Here we have 6 crystals of space group R3m, and for each one the volume per atom, density of states near the Fermi level and Fermi velocity were calculated with r2SCAN, using the unnamed plane-wave code.

| crystal | volume per atom (Å³) | DOS within 0.2 eV of the Fermi level (states/eV per atom) | mean Fermi velocity (×10⁵ m/s) |
|---|---|---|---|
| Si3C | 14.66 | 0.16 | 6.692 |
| WSiC2 | 11.62 | 0.38 | 3.507 |
| NbSiC2 | 12.30 | 0.44 | 3.362 |
| MoSiC2 | 11.61 | 0.36 | 3.182 |
| TiN | 9.59 | 0.19 | 2.740 |
| VSiC2 | 10.91 | 0.49 | 2.661 |

The Fermi velocity and the volume per atom go the same way on the whole, in that the higher the one, the larger the other, as a rule rather than without fail. Compare WSiC2 with NbSiC2. The Fermi velocity is higher for WSiC2 (3.507 ×10⁵ m/s against 3.362 ×10⁵ m/s), but the volume per atom of WSiC2 is smaller (11.62 Å³ against 12.30 Å³). If you run down the column, Si3C has the largest volume per atom at 14.66 Å³, and TiN has the smallest at 9.59 Å³.